## Table: ionisation energy, electron affinity and minimum direct gap for films with (001) faces

The following table gives the ionisation energy, electron affinity and minimum direct gap of 13 films with (001) faces. Every value in it was calculated with LDA in CP2K. The crystal structures had been relaxed beforehand with a different method, PBEsol.

\begin{tabular}{lrrrrr}
\hline
crystal & crystal structure & film & ionisation energy (eV) & electron affinity (eV) & minimum direct gap (eV) \\
\hline
RbCl(001) & rock salt & 9.8 Å & 6.2 & 1.64 & 4.57 \\
PbSO3(001) & Pnma & 10.2 Å & 6.2 & 3.00 & 3.28 \\
SiGeN2O(001) & P2\_1 & 9.6 Å & 6.8 & 4.09 & 3.00 \\
Rb2CaH4(001) & I4/mmm & 21.9 Å & 4.3 & 1.52 & 2.76 \\
BiVO4(001) & I4\_1/a & 5.8 Å & 7.6 & 5.02 & 2.60 \\
PbGeO3(001) & C2/m & 6.7 Å & 6.1 & 4.32 & 1.91 \\
Na3AsS4(001) & I-43m & 14.0 Å & 5.9 & 4.45 & 1.50 \\
Ge(001) & P4\_32\_12 & 10.5 Å, H-capped & 4.7 & 3.53 & 1.34 \\
Sc2AlN3(001) & I4/mmm & 6.5 Å & 3.4 & 2.76 & 0.62 \\
Ga2AsP(001) & C2/m & 6.7 Å & 5.1 & 4.52 & 0.60 \\
SnTe2(001) & Pa-3 & 14.9 Å & 4.5 & 4.26 & 0.48 \\
Sc2InN3(001) & Immm & 14.4 Å & 4.1 & 3.79 & 0.28 \\
SnTe(001) & rock salt & 9.4 Å & 4.4 & 4.22 & 0.23 \\
\hline
\end{tabular}

- On the whole, crystals with a larger minimum direct gap also have a higher ionisation energy, though the rule is not strict.
- Compare Rb2CaH4(001) and Ga2AsP(001). The minimum direct gap is 2.76 eV for Rb2CaH4(001) and 0.60 eV for Ga2AsP(001), the ionisation energy 4.3 eV and 5.1 eV. Here the crystal with the larger minimum direct gap has the lower ionisation energy, contrary to the trend.
- At one end of the range in minimum direct gap stands RbCl(001) with 4.57 eV, at the other SnTe(001) with 0.23 eV.